In the following table, 10 nitrogen-doped crystals are compared by their change in volume per atom and gap between filled and empty levels, each value calculated with r2SCAN in VASP.

| crystal | crystal structure | defect | change in volume (%) | gap between filled and empty levels (eV) |
|---|---|---|---|---|
| SiC | wurtzite | N-doped, cell of 48 atoms | -0.518 | 0.0 |
| Zn2CdO3 | P6_3mc | N-doped, cell of 36 atoms | 0.004 | 0.0 |
| Si2PbC3 | P6_3mc | N-doped, cell of 36 atoms | -0.062 | 0.0 |
| K2O | antifluorite | N-doped, cell of 24 atoms | 1.949 | 0.0 |
| MgZn2O3 | P3m1 | N-doped, cell of 24 atoms | 0.883 | 0.0 |
| GaAlP2 | R3m | N-doped, cell of 28 atoms | -4.499 | 0.9 |
| Zr2HfTiO8 | I-42m | N-doped, cell of 24 atoms | 0.766 | 1.0 |
| CdSiP2 | I-42d | N-doped, cell of 32 atoms | -3.325 | 1.4 |
| AlInO3 | R32 | N-doped, cell of 40 atoms | 0.533 | 1.4 |
| LaP3O9 | C222_1 | N-doped, cell of 26 atoms | 1.341 | 1.6 |

Within this set, the change in volume per atom and the gap between filled and empty levels do not follow each other in any clear way. Averaged over the 6 crystals that contain oxygen, the change in volume per atom is 0.913 %. For the remaining crystals the mean is -2.101 %.